The table below lists the calculated surface energy and mean nearest-neighbour distance of 17 films that contain carbon, obtained with SevenNet-0 in SevenNet 0.13.0.

| crystal | crystal structure | film | surface energy (J/m²) | mean nearest-neighbour distance (Å) |
|---|---|---|---|---|
| Hf4CN(100) | Cmmm | 3.8 Å | 2.122 | 2.231 |
| ScNbInC(10-10) | P6_3mc | 11.3 Å | 1.653 | 2.370 |
| Ti3CN2(10-10) | P-3m1 | 10.5 Å | 2.738 | 2.026 |
| CrMoC2(10-10) | P-3m1 | 7.3 Å | 1.550 | 2.030 |
| TaNbC(11-20) | P3m1 | 6.2 Å | 2.956 | 2.117 |
| Hf2CN4(10-11) | P-3m1 | 5.7 Å | 0.783 | 1.713 |
| TiMoC(100) | I-4m2 | 8.5 Å | 2.025 | 2.054 |
| TaC(110) | rock salt | 6.3 Å | 2.793 | 2.143 |
| TiMoC2(11-20) | P-6m2 | 7.1 Å | 1.711 | 2.002 |
| NbC(001) | rock salt | 11.2 Å | 1.554 | 2.184 |
| TiTa4WC6(010) | C2/m | 9.4 Å | 2.791 | 2.141 |
| ZrHfCN(010) | P2_1/m | 4.9 Å | 2.808 | 2.226 |
| Hf2TaC3(001) | I4/mmm | 20.4 Å | 1.594 | 2.246 |
| Nb2Cr2CN(110) | P4mm | 8.6 Å | 1.959 | 2.027 |
| TiWC2(11-20) | P-6m2 | 5.4 Å | 1.994 | 2.000 |
| Ta2NbC3(10-10) | P-3m1 | 10.9 Å | 3.096 | 2.130 |
| TiNb3CN3(11-20) | R3m | 4.6 Å | 1.966 | 2.067 |

Within this table, the surface energy and the mean nearest-neighbour distance show no clear relation to each other. The highest surface energy in the table belongs to Ta2NbC3(10-10) (3.096 J/m²), and the lowest to Hf2CN4(10-11) (0.783 J/m²). The 5 crystals that contain tantalum have a mean surface energy of 2.646 J/m², compared with 1.905 J/m² for the rest.